Using FLEUR MaX-R8.1 at the LDA level, we obtained the net spin moments per atom of 10 crystals of space group Imm2, as listed below. Structural relaxation had been carried out beforehand with PBEsol. Unlike the other columns, the mean atomic mass is obtained from the formula rather than from the calculations.

```json
[
  {"crystal": "Nb2CrCN2", "mean atomic mass (u)": 46, "net moment per atom (μB)": 0.260},
  {"crystal": "HfTiCrN3", "mean atomic mass (u)": 53, "net moment per atom (μB)": 0.306},
  {"crystal": "Co5NiSi3Ge3", "mean atomic mass (u)": 55, "net moment per atom (μB)": 0.116},
  {"crystal": "CoNiCu", "mean atomic mass (u)": 60, "net moment per atom (μB)": 0.718},
  {"crystal": "CoCu3", "mean atomic mass (u)": 62, "net moment per atom (μB)": 0.297},
  {"crystal": "CrW2CN2", "mean atomic mass (u)": 77, "net moment per atom (μB)": 0.383},
  {"crystal": "CoCuAg", "mean atomic mass (u)": 77, "net moment per atom (μB)": 0.507},
  {"crystal": "CoAg3", "mean atomic mass (u)": 96, "net moment per atom (μB)": 0.388},
  {"crystal": "FeCoPt", "mean atomic mass (u)": 103, "net moment per atom (μB)": 1.472},
  {"crystal": "CoNi2Pt2", "mean atomic mass (u)": 113, "net moment per atom (μB)": 0.722}
]
```

Crystals with a larger net spin moment per atom tend to have a higher mean atomic mass as well. Exceptions do occur. CoNiCu has a larger net spin moment per atom than CrW2CN2 (0.718 μB against 0.383 μB), yet its mean atomic mass is lower (60 u against 77 u). The net spin moment per atom hardly distinguishes CoNiCu (0.718 μB) from CoNi2Pt2 (0.722 μB), but the mean atomic mass does, at 60 u and 113 u. FeCoPt shows the largest net spin moment per atom in the set, 1.472 μB, and Co5NiSi3Ge3 the smallest, 0.116 μB.